Below are calculated work function and mean nearest-neighbour distance for 13 films that contain silicon. The calculations used PBEsol and ran in Quantum ESPRESSO.

\begin{tabular}{lrrrr}
\hline
crystal & crystal structure & film & work function (eV) & mean nearest-neighbour distance (Å) \\
\hline
CoAgSi4(11-20) & R-3m & 7.6 Å & 4.81 & 2.30 \\
TiWSi2(100) & Imm2 & 4.6 Å & 4.12 & 2.52 \\
MoSi2(0001) & P6\_222 & 10.9 Å & 4.28 & 2.49 \\
CaSi(001) & – & 10 Å, Ca at the surface & 3.47 & 2.72 \\
RuMoSi(110) & half-Heusler & 4.1 Å & 4.49 & 2.37 \\
TiNiSi2(100) & Pmn2\_1 & 3.8 Å & 4.56 & 2.36 \\
Ti2Co3Si4(111) & – & 9 Å, Ti at the surface & 2.90 & 2.29 \\
NiSi(001) & Pnma & 11.1 Å & 4.50 & 2.26 \\
TiPdSi2(010) & Pmn2\_1 & 17.2 Å & 4.69 & 2.50 \\
Pt2SiGe(010) & P2\_1/m & 7.3 Å & 4.81 & 2.39 \\
TaSiGe(001) & – & 8 Å, Ge at the surface & 4.15 & 2.65 \\
Ti5Si2Ge8(010) & – & 11 Å, Si at the surface & 4.66 & 2.59 \\
PtIrSiGe(100) & Pmn2\_1 & 5.4 Å & 4.87 & 2.38 \\
\hline
\end{tabular}

There is no obvious pattern between the mean nearest-neighbour distance and the work function in these data.